### Calculation record: band gaps of crystals that contain yttrium

Calculations with LDA in SIESTA gave the band gaps of 10 crystals that contain yttrium, which the table reports. Structural relaxation was done in advance, with PBEsol. The mean atomic mass is taken from the formula, not calculated.

| crystal | structure | mean atomic mass (u) | band gap (eV) |
|---|---|---|---|
| YTaO4 | C2/c | 56 | 3.8 |
| YAlB2N4 | P3m1 | 24 | 1.0 |
| YCuTe2 | P3m1 | 102 | 0.4 |
| Y2Ni2BiSb | R3m | 104 | 0.3 |
| Y3AlN4 | R-3m | 44 | 0.2 |
| YMnAl | P4/nmm | 57 | 0.0 |
| YZnSn | P6_3/mmc | 91 | 0.0 |
| YCo5 | P6/mmm | 64 | 0.0 |
| Y2AgO4 | I4/mmm | 50 | 0.0 |
| YCu | CsCl type | 76 | 0.0 |

Within this table, knowing the band gap of a crystal does not indicate its mean atomic mass.